## Crystals that contain hafnium: volume per atom, density and formation energy

The table below lists the volume per atom, density and formation energy of 9 crystals that contain hafnium, calculated with PET-MAD-S 1.6+D3(BJ) in UPET 0.3.1. The mean atomic mass in the table is not a calculated result but follows directly from the chemical formula.

```
crystal	structure	volume per atom (Å³)	density (g/cm³)	formation energy (eV/atom)	mean atomic mass (u)
HfSi2Ge3N8	C2	11.043	6.064	-0.767	40
HfTi2Si3C6	Cm	12.000	4.965	-0.203	36
Hf2TiSi3C6	Cm	12.465	6.230	-0.174	47
Hf2GeN4	P2_1/m	14.523	7.932	-1.214	69
Zr3HfSi4S4	I4mm	16.666	5.752	-1.434	58
HfS2	P2_1/m	19.616	6.846	-1.848	81
HfTiS4	P2/m	20.631	4.757	-1.741	59
HfPtSe2S2	Cm	21.993	7.495	-1.016	99
Hf2Se3S	Cm	24.541	7.059	-1.635	104
```

On the whole, the mean atomic mass follows the volume per atom. Where the volume per atom is larger, the mean atomic mass is usually higher too. Not every pair follows it, however. For HfTi2Si3C6 the volume per atom is 12.000 Å³ and for HfSi2Ge3N8 it is 11.043 Å³, so HfTi2Si3C6 has the larger volume per atom, but its mean atomic mass of 36 u is lower than the 40 u found for HfSi2Ge3N8.

The volume per atom ranges from 11.043 Å³ for HfSi2Ge3N8 to 24.541 Å³ for Hf2Se3S. The 5 crystals that contain sulfur have a mean volume per atom of 20.689 Å³, while the remaining ones average 12.508 Å³.